Crystals of two elements and their calculated density and volume per atom

The entries in the table are the density and volume per atom of 13 crystals of two elements, computed with LDA in GPAW 26.7.0. The volumes from LDA are, as a rule, slightly smaller than measured ones. The densities are therefore slightly too high.

| crystal | density (g/cm³) | volume per atom (Å³) |
|---|---|---|
| Bi2Se3 (P-3m1) | 7.8 | 27.926 |
| SnO2 (P3_121) | 5.7 | 14.756 |
| HfN (rock salt) | 14.3 | 11.144 |
| Si2Sn (Imm2) | 4.1 | 23.823 |
| LiCl (wurtzite) | 1.8 | 19.121 |
| Ge2C (I4_1/amd) | 5.9 | 14.857 |
| LaAs (zinc blende) | 4.8 | 37.025 |
| Al5Ru (Pmmm) | 4.5 | 14.601 |
| SiS2 (rutile) | 3.0 | 16.795 |
| SiSe2 (Pa-3) | 5.5 | 18.776 |
| Si5Ge3 (Pm) | 3.6 | 20.627 |
| AlAs (rock salt) | 4.8 | 17.729 |
| MgSn (R-3m) | 5.2 | 22.752 |

The density ranges from 1.8 g/cm³ for LiCl to 14.3 g/cm³ for HfN. No clear trend links the density to the volume per atom among the entries listed. It is useful to keep in mind that density equals the mean atomic mass over the volume per atom. If the mass is given in u and the volume in Å³, a factor of 1.6605 converts the result to g/cm³.